The following values of the Fermi velocity and density of states near the Fermi level refer to 6 crystals with the fcc structure and were obtained from PBE+SOC calculations performed with GPAW. Relaxation of the crystal structures had been carried out beforehand with PBE.

\begin{tabular}{lrr}
\hline
crystal & mean Fermi velocity (×10⁵ m/s) & DOS within 0.2 eV of the Fermi level (states/eV per atom) \\
\hline
Au & 12.43 & 0.313 \\
Ir & 6.88 & 0.981 \\
Ru & 6.58 & 1.111 \\
Ca & 3.74 & 1.261 \\
Rh & 5.71 & 1.372 \\
Ba & 2.39 & 1.675 \\
\hline
\end{tabular}

The highest density of states near the Fermi level in the table belongs to Ba (1.675 states/eV per atom), the lowest to Au (0.313 states/eV per atom). For most pairs of crystals in the table, the one with the higher Fermi velocity has the lower density of states near the Fermi level. One departure from this pattern concerns Rh and Ca. The Fermi velocity of Rh is higher (5.71 ×10⁵ m/s against 3.74 ×10⁵ m/s), while its density of states near the Fermi level is higher (1.372 states/eV per atom against 1.261 states/eV per atom).